Here we consider 20 point defects in crystals that contain aluminium and report their maximum atomic spin moment and maximum gap near the Fermi level, which were calculated at the r2SCAN+rVV10 level with the unnamed plane-wave code. The geometries were taken from an earlier relaxation with r2SCAN.

\begin{tabular}{lrrrr}
\hline
crystal & crystal structure & defect & max. spin moment of an atom (μB) & max. gap near the Fermi level (eV) \\
\hline
AlCd2AgTe4 & Amm2 & 25\% Fe & 3.4 & 0.35 \\
MnAlO3 & P-1 & Zn-doped, cell of 30 atoms & 3.3 & 0.93 \\
Al2Ga3InN6 & Cm & 16.7\% Mn & 3.2 & 0.67 \\
CrAl3Cd2S8 & R-3m & N interstitial, cell of 29 atoms & 2.7 & 1.24 \\
Sc3AlGa2N6 & Cm & Sc vacancy (site 1 of 3), cell of 35 atoms & 0.6 & 1.29 \\
YAlGa4N6 & Cm & Ga vacancy (site 2 of 2), cell of 35 atoms & 0.6 & 1.30 \\
ZnAl3GaCdO8 & R3m & Al vacancy, cell of 27 atoms & 0.5 & 2.59 \\
ScAlN2 & Pna2\_1 & Al vacancy, cell of 31 atoms & 0.5 & 1.97 \\
Al2GaInN4 & P-42m & In vacancy, cell of 63 atoms & 0.5 & 0.92 \\
AlN & zinc blende & Al vacancy, cell of 53 atoms & 0.5 & 2.10 \\
Al2GaN3 & P3m1 & Cd-doped, cell of 48 atoms & 0.2 & 2.67 \\
AlCuO2 & P6\_3/mmc & As-doped, cell of 32 atoms & 0.2 & 0.89 \\
AlGa2In3N6 & Cm & Cd-doped, cell of 36 atoms & 0.2 & 0.76 \\
ZnAlInO4 & Imma & Cd-doped, cell of 28 atoms & 0.2 & 2.19 \\
Al5HO8 & P6\_3mc & Si-doped, cell of 28 atoms & 0.2 & 3.43 \\
YSc3AlN5 & Cm & N interstitial, cell of 51 atoms & 0.1 & 0.21 \\
Sc2AlInO6 & R3 & Cd-doped, cell of 40 atoms & 0.1 & 3.76 \\
Al3BN4 & Cmc2\_1 & Zn-doped, cell of 48 atoms & 0.1 & 4.00 \\
Al4AsP3 & Amm2 & Sn-doped, cell of 48 atoms & 0.1 & 0.66 \\
ScAl2N3 & P6\_3mc & N vacancy (next to 1 Al and 3 Sc), cell of 47 atoms & 0.1 & 1.21 \\
\hline
\end{tabular}

The maximum gap near the Fermi level does not follow the maximum atomic spin moment in any recognizable way across these crystals. The maximum gap near the Fermi level ranges from 0.21 eV for the N interstitial in YSc3AlN5 to 4.00 eV for Zn-doped Al3BN4.